Calculated elastic constant C44, elastic constant C12 and shear modulus of crystals of four elements

For 9 crystals of four elements I calculated the elastic constant C44, elastic constant C12 and shear modulus with PBEsol, using the unnamed plane-wave code, and the following table sets out the results.

```
crystal,structure,C44 (GPa),C12 (GPa),shear modulus (GPa)
NbMo3CN3,P3m1,276.5,198,252
Sc2AlGaN4,I-4,98.6,139,56
BaSrTi2O6,R3m,46.7,92,64
Cu2ZnSnS4,I-42m,42.7,69,31
Ba2ZrTiS6,Fm-3m,34.5,46,40
AmRbO2F2,R-3m,27.7,57,25
AlInAsP,P3m1,27.4,49,34
ZnAg2SnS4,I-42m,26.2,58,19
AlInSbAs,P3m1,21.1,40,26
```

Of the crystals in the table, NbMo3CN3 has the highest shear modulus (252 GPa) and ZnAg2SnS4 the lowest (19 GPa). As a rough rule, the higher the shear modulus, the higher the elastic constant C44, with some exceptions. Not every pair fits. For BaSrTi2O6 and Sc2AlGaN4 the shear modulus is 64 GPa and 56 GPa, the elastic constant C44 46.7 GPa and 98.6 GPa, so BaSrTi2O6 has the lower elastic constant C44 in spite of its higher shear modulus. I should add that calculations of this kind cannot show whether every crystal here can be made. Some exist only on paper.